The table holds calculated mean nearest-neighbour distance and density. It covers 14 crystals that contain silver. The calculations used EAM in LAMMPS 22 Jul 2025. The mean atomic mass is not a calculated result. It follows from the formula.

```
crystal   structure  mean atomic mass (u)  mean nearest-neighbour distance (Å)  density (g/cm³)
AgPb         P4/mmm                157.53                                3.041             11.0
Ag3Au      P6_3/mmc                130.15                                2.855             12.8
TaAg4W3       Im-3m                145.49                                2.794             14.4
AlNiAg3          Cm                 81.86                                2.756              8.5
Ag3Pt          P2/m                129.67                                2.752             13.1
Al2CuAg        P4mm                 56.34                                2.750              6.0
FeAg3         Fm-3m                 94.86                                2.749              9.8
TaAgPt3          Cm                174.81                                2.734             18.3
AgPt             Pm                151.48                                2.718             16.2
AgAu2      P6_3/mmc                167.27                                2.709             16.1
NiAgW2         Pmmm                133.56                                2.674             14.0
AlCu2Ag2       Immm                 73.96                                2.668              8.1
CoCu2Ag        Pmm2                 73.47                                2.604              9.2
AlCu4Ag          Pm                 64.84                                2.601              7.8
```

- The highest density belongs to TaAgPt3, at 18.3 g/cm³. The lowest density belongs to Al2CuAg, at 6.0 g/cm³.
- There is a positive tendency. Where the density is higher, the mean atomic mass is mostly higher too.
- An exception: NiAgW2 has a higher density than AgPb (14.0 g/cm³ against 11.0 g/cm³). Its mean atomic mass is lower all the same (133.56 u against 157.53 u).
- AgPb has heavier atoms than NiAgW2. Still, AgPb is the less dense crystal. Its atoms take up more room: 23.7 Å³ against 15.9 Å³. That explains the result fully.
- For the 4 crystals that contain aluminium, the density averages 7.6 g/cm³. The remaining crystals average 13.5 g/cm³.